**Debye temperature, volume per atom, longitudinal speed of sound and Young's modulus for a set of crystals that contain silicon**

We report calculated Debye temperature, volume per atom, longitudinal speed of sound and Young's modulus for 10 crystals that contain silicon. Calculations used LDA in CP2K 2026.2.

```
crystal,structure,elastic Debye temperature (K),volume per atom (Å³),longitudinal speed of sound (km/s),Young's modulus (GPa)
VSi2,P6_222,827.86,12.19,9.2,384.38
VSi2,P6_422,827.78,12.19,9.2,384.29
ZnSiN2,R-3m,760.99,8.36,8.5,336.08
SiSnC2,P3m1,692.36,12.61,8.0,323.06
Si3Sn,C2/m,438.91,22.37,6.3,130.30
Si3Sn,P3m1,420.61,22.56,6.2,120.24
Mg2Si,antifluorite,585.03,20.79,7.7,114.71
SiGe4Sn3,P-43m,307.18,25.39,4.6,102.44
SiGe,NiAs type,332.33,17.21,5.1,86.09
SiSe2,P3_221,193.19,23.99,3.3,31.88
```

SiGe4Sn3 has the largest volume per atom in the table (25.39 Å³), and ZnSiN2 has the smallest volume per atom (8.36 Å³). Crystals with a higher longitudinal speed of sound tend to have a smaller volume per atom. For Si3Sn (C2/m) and SiGe the trend does not hold: Si3Sn (C2/m) has the higher longitudinal speed of sound (6.3 km/s, 5.1 km/s for SiGe), and its volume per atom of 22.37 Å³ is larger than the 17.21 Å³ of SiGe.